**Point defects in crystals that contain aluminium compared by change in volume per atom, substitution energy and distance to the site's neighbours**

This table collects 12 point defects in crystals that contain aluminium together with their change in volume per atom, substitution energy and distance to the site's neighbours. The values come from calculations with LDA, run in Quantum ESPRESSO.

```
crystal     crystal structure                                                              defect  change in volume (%)  substitution energy (eV)  mean distance to neighbours (Å)
AlCu3                   Fm-3m                                          Ni-doped, cell of 32 atoms                -0.182                      -0.5                           2.4421
Al4Ga2As5P               P3m1                                          Si-doped, cell of 36 atoms                -0.008                       2.0                           2.3949
Al2AsP                  P-4m2                                          Ge-doped, cell of 32 atoms                 0.234                       1.9                           2.4141
ScAlN2                   R-3m  Zr-doped, +2% biaxial strain in the (0001) plane, cell of 32 atoms                 0.433                       0.2                           2.1952
Al2O3                    C2/m                                          Ga-doped, cell of 30 atoms                 0.783                       2.9                           1.8223
GaAl3As4                  R3m                                          Cd-doped, cell of 32 atoms                 0.906                       1.5                           2.5554
ScAlInN3                 P3m1                                           C-doped, cell of 24 atoms                 1.065                       4.4                           2.1667
Sc2AlInO6                  R3                                          Ge-doped, cell of 40 atoms                 1.080                       5.2                           1.9243
TiAlRu2               Heusler                                          Cd-doped, cell of 32 atoms                 1.210                       2.9                           2.6663
AlB5N6                     Cm                                           P-doped, cell of 48 atoms                 3.421                       4.9                           1.8315
MgAl2InSi2             Pmn2_1                                          Sb-doped, cell of 24 atoms                 3.844                       0.1                           2.9645
NbCrAlC                P6_3mc                                          Ge-doped, cell of 32 atoms                 3.871                       3.1                           2.3885
```

Of all the crystals in the table, Sb-doped MgAl2InSi2 has the largest distance to the site's neighbours, 2.9645 Å, and Ga-doped Al2O3 has the smallest, 1.8223 Å. The distance to the site's neighbours and the substitution energy tend to move in opposite directions: where the distance to the site's neighbours is larger, the substitution energy is mostly lower. The trend is not followed by Cd-doped TiAlRu2 and Zr-doped ScAlN2. The distance to the site's neighbours of Cd-doped TiAlRu2 is larger (2.6663 Å, against 2.1952 Å for Zr-doped ScAlN2), while the substitution energy of Cd-doped TiAlRu2, at 2.9 eV, is higher than the 0.2 eV of Zr-doped ScAlN2. Here is one more case that breaks the pattern. The distance to the site's neighbours is larger for C-doped ScAlInN3 (2.1667 Å) than for Ga-doped Al2O3 (1.8223 Å), yet the substitution energy of C-doped ScAlInN3, 4.4 eV, is higher than the 2.9 eV found for Ga-doped Al2O3.